# Formation energy and mean nearest-neighbour distance of crystals of space group Fdd2

Here we collect 11 crystals of space group Fdd2. For each, the formation energy and mean nearest-neighbour distance were calculated with PET-OMat-S, using UPET 0.3.1.

```json
[
  {"crystal": "CoCuSb4", "formation energy (eV/atom)": -0.0356, "mean nearest-neighbour distance (Å)": 2.5521},
  {"crystal": "FeCoSb4", "formation energy (eV/atom)": -0.0900, "mean nearest-neighbour distance (Å)": 2.5606},
  {"crystal": "TiGaSb", "formation energy (eV/atom)": -0.3347, "mean nearest-neighbour distance (Å)": 2.7733},
  {"crystal": "Hf2Al3", "formation energy (eV/atom)": -0.4274, "mean nearest-neighbour distance (Å)": 2.7305},
  {"crystal": "TiSiGe", "formation energy (eV/atom)": -0.4633, "mean nearest-neighbour distance (Å)": 2.5945},
  {"crystal": "ZrSiGe", "formation energy (eV/atom)": -0.5474, "mean nearest-neighbour distance (Å)": 2.7033},
  {"crystal": "Ca2AlPd2", "formation energy (eV/atom)": -0.7645, "mean nearest-neighbour distance (Å)": 2.7404},
  {"crystal": "Ca2Pd2Ge", "formation energy (eV/atom)": -0.7868, "mean nearest-neighbour distance (Å)": 2.7226},
  {"crystal": "Sr3P4", "formation energy (eV/atom)": -0.9670, "mean nearest-neighbour distance (Å)": 2.5968},
  {"crystal": "Sr3As2", "formation energy (eV/atom)": -1.0278, "mean nearest-neighbour distance (Å)": 3.0975},
  {"crystal": "ZrHfN2", "formation energy (eV/atom)": -1.7739, "mean nearest-neighbour distance (Å)": 2.2695}
]
```

Knowing the formation energy of a crystal here tells us little about its mean nearest-neighbour distance. The formation energy ranges from −1.7739 eV/atom for ZrHfN2 up to −0.0356 eV/atom for CoCuSb4.